**Computed mean nearest-neighbour distance and surface energy of films with (11-20) faces**

For 9 films with (11-20) faces, the table gives mean nearest-neighbour distance and surface energy. The values come from MACE-MPA-0 calculations run in MACE 0.3.16.

| crystal | crystal structure | film | mean nearest-neighbour distance (Å) | surface energy (J/m²) |
|---|---|---|---|---|
| TaCu(11-20) | R-3m | 5.5 Å | 2.6304 | 1.8 |
| K4ZnP2(11-20) | R-3m | 8.5 Å | 2.7753 | 0.3 |
| LuAlO3(11-20) | R3c | 7.9 Å | 1.9205 | 1.2 |
| Si3GeC2(11-20) | P3m1 | 4.9 Å | 1.9058 | 0.9 |
| AlNi(11-20) | R-3m | 8.2 Å | 2.4513 | 1.6 |
| Al2Ni(11-20) | P-3m1 | 8.3 Å | 2.4110 | 1.3 |
| TaNbN2(11-20) | P-6m2 | 8.9 Å | 2.1397 | 2.0 |
| WSiC2(11-20) | P6_3mc | 6.2 Å | 1.8972 | 2.2 |
| Li2SnN2(11-20) | P-3m1 | 8.1 Å | 2.0860 | 1.2 |

The surface energy is highest for WSiC2(11-20) and lowest for K4ZnP2(11-20), at 2.2 J/m² and 0.3 J/m² respectively. No clear trend links surface energy to mean nearest-neighbour distance in this set.